Computed work function and density of states near the Fermi level for films that contain copper

For 9 films that contain copper, we calculate the work function and density of states near the Fermi level with PBEsol, running the calculations in GPAW, and collect the results in the table below.

```
crystal	crystal structure	film	work function (eV)	DOS within 0.2 eV of the Fermi level (states/eV per atom)
CuAg(001)	–	9 Å, Ag at the surface	4.568	0.28
Cu5Au2(100)	C2/m	8.7 Å	4.837	0.30
Ga2Cu(110)	–	10 Å, Ga at the surface	4.517	0.33
LaCu2Sn2(100)	P4/nmm	8.9 Å	4.097	0.56
Al2Cu3(001)	C2/m	8.5 Å	4.407	0.34
Ti5Al3Cu2(110)	–	10 Å, Cu at the surface	3.643	1.11
Cu2Ag(11-20)	P-3m1	5.4 Å	4.402	0.41
AlCu(11-20)	–	8 Å, Al at the surface	4.177	0.37
Al2CuPt(001)	P2_1	9.6 Å	4.489	0.32
```

- Where the density of states near the Fermi level is higher, the work function tends to be smaller.
- With a density of states near the Fermi level of 0.30 states/eV per atom, Cu5Au2(100) outranks CuAg(001) at 0.28 states/eV per atom. Its work function, however, comes out larger: 4.837 eV for Cu5Au2(100) against 4.568 eV for CuAg(001).
- Between Ti5Al3Cu2(110), at 3.643 eV, and Cu5Au2(100), at 4.837 eV, lie the work functions of all the other crystals.
- Among the crystals, 4 contain aluminium. Their mean work function is 4.179 eV, against 4.484 eV for all the others.